**Density, band gap and volume per atom of crystals that contain oxygen**

Below are 7 crystals that contain oxygen. For each, the table gives density, band gap and volume per atom, calculated with PBEsol in the unnamed plane-wave code.

```
crystal,structure,density (g/cm³),band gap (eV),volume per atom (Å³)
TiCo2O4,spinel,5.32,0.00,10.2
NaTiO2,R3m,4.08,0.00,10.5
AlBiO3,cubic perovskite,8.92,1.54,10.6
TaNbO4,Pmn2_1,8.00,0.00,11.7
La2ScAlO6,R-3,6.23,4.34,11.9
NbBi2O6,Pbca,8.31,0.00,13.5
Th2SeSO2,P4mm,9.35,0.74,18.0
```

Th2SeSO2 has the highest density in the table, at 9.35 g/cm³. NaTiO2 has the lowest density, at 4.08 g/cm³. In most cases, the density is higher when the volume per atom is larger. This is a tendency, not a law.

One exception is La2ScAlO6 compared with AlBiO3. The volume per atom of La2ScAlO6 is larger (11.9 Å³ against 10.6 Å³). Its density, 6.23 g/cm³, is still lower than the 8.92 g/cm³ of AlBiO3. Density is the mean atomic mass divided by the volume per atom. With mass in u and volume in Å³, multiply by 1.6605 to get g/cm³. Compare NaTiO2 with AlBiO3. Their volume per atom values, 10.5 Å³ and 10.6 Å³, nearly match. Their density values, 4.08 g/cm³ and 8.92 g/cm³, clearly do not.